The table below lists the mean nearest-neighbour distance and maximum zone-centre phonon frequency without LO shift of 11 crystals that contain silicon, as calculated with optB88-vdW in SIESTA 5.4.2.

```
crystal,structure,mean nearest-neighbour distance (Å),"max. phonon at Γ, no LO shift (cm⁻¹)"
NbSi2,I4/mmm,2.722,314.3
SiSn,wurtzite,2.644,341.6
OsSi,CsCl type,2.582,231.8
IrMoSi,half-Heusler,2.543,274.0
IrSi2,fluorite,2.497,298.0
Si3Ge,P2_1/m,2.399,487.8
OsSi,P2_13,2.391,471.9
NiSi2,fluorite,2.375,307.3
ZnSiN2,R-3m,2.012,700.9
NbSiC2,P6_3mc,1.979,696.6
TiSiC2,R3m,1.955,732.7
```

- Of all the crystals listed, NbSi2 has the largest mean nearest-neighbour distance (2.722 Å) and TiSiC2 the smallest (1.955 Å).
- As a rule, though not always, the crystals whose maximum zone-centre phonon frequency without LO shift is higher are those whose mean nearest-neighbour distance is smaller.
- Not every pair fits, however. For NbSi2 and IrMoSi the maximum zone-centre phonon frequency without LO shift is 314.3 cm⁻¹ and 274.0 cm⁻¹, and the mean nearest-neighbour distance is 2.722 Å and 2.543 Å, so the higher maximum zone-centre phonon frequency without LO shift here goes with the larger mean nearest-neighbour distance.